For 6 point defects in crystals that contain gallium, we calculated the maximum shift of a host atom, outward shift of the neighbours and gap between filled and empty levels using PBEsol as implemented in the unnamed plane-wave code, and the results are collected here.

| crystal | crystal structure | defect | max. shift of a host atom (Å) | mean outward shift of neighbours (Å) | gap between filled and empty levels (eV) |
|---|---|---|---|---|---|
| Ga5As4P | Imm2 | P-on-As antisite (site 2 of 2), cell of 30 atoms | 0.07 | -0.066 | 0.686 |
| AlGaO3 | R32 | Al-on-Ga antisite, cell of 40 atoms | 0.06 | -0.052 | 4.117 |
| GaAlN2 | Cm | Ga vacancy, −1% biaxial strain in the (11-20) plane, cell of 31 atoms | 0.15 | 0.123 | 0.258 |
| GaIn3O6 | R3 | In vacancy (site 1 of 3), cell of 39 atoms | 0.19 | 0.150 | 0.000 |
| AlGa2N3 | Imm2 | Ga vacancy, cell of 29 atoms | 0.19 | 0.185 | 0.384 |
| GaInSbAs | P3m1 | Sb-on-Ga antisite, cell of 36 atoms | 0.25 | 0.247 | 0.000 |

Crystals with a larger gap between filled and empty levels tend to have a smaller maximum shift of a host atom. The trend does not hold for the Ga vacancy in AlGa2N3 and the Ga vacancy in GaAlN2. Although the Ga vacancy in AlGa2N3 has the larger gap between filled and empty levels (0.384 eV versus 0.258 eV), its maximum shift of a host atom of 0.19 Å is larger than the 0.15 Å of the Ga vacancy in GaAlN2. On average, the gap between filled and empty levels is 1.586 eV for the 3 crystals that contain aluminium and 0.229 eV for the others.